# Films that contain germanium and their calculated ionisation energy, band gap and electron affinity

The table lists the ionisation energy, band gap and electron affinity of 10 films that contain germanium, as calculated with PBE0@PBE in GPAW 26.7.0. All crystal structures had first been relaxed with LDA before the values were calculated.

```
crystal        crystal structure                    film  ionisation energy (eV)  band gap (eV)  electron affinity (eV)
SiGeO4(100)               Pmn2_1                   5.5 Å                   9.797          5.735                    4.06
HfGeO4(100)                 Cmmm                   6.5 Å                   9.742          4.341                    5.40
GeO2(101)                      –   7 Å, O at the surface                   9.257          3.548                    5.71
GeSe2(010)                  Fdd2                  15.5 Å                   6.705          3.024                    3.68
Si3Ge(11-20)                P3m1         7.7 Å, H-capped                   5.532          2.938                    2.59
Si2GeN4(010)              P2_1/m                   4.4 Å                   7.109          2.684                    4.42
Ge3S2O4(101)                   –   7 Å, S at the surface                   7.166          2.628                    4.54
Ge3N4(0001)               P6_3/m                   4.6 Å                   7.282          2.349                    4.93
Ge3Se2O4(101)                  –  7 Å, Se at the surface                   6.042          2.009                    4.03
ZnGeAs2(110)               I-42d                   7.9 Å                   5.620          1.591                    4.03
```

Where the ionisation energy is higher, the band gap is, as a rule, larger too. An exception is formed by Ge3N4(0001) and GeSe2(010): the ionisation energy of Ge3N4(0001) (7.282 eV) is higher than that of GeSe2(010) (6.705 eV), yet its band gap (2.349 eV) is smaller than that of GeSe2(010) (3.024 eV). For the 5 crystals that contain oxygen, the band gap averages 3.652 eV, whereas the remaining crystals average 2.517 eV.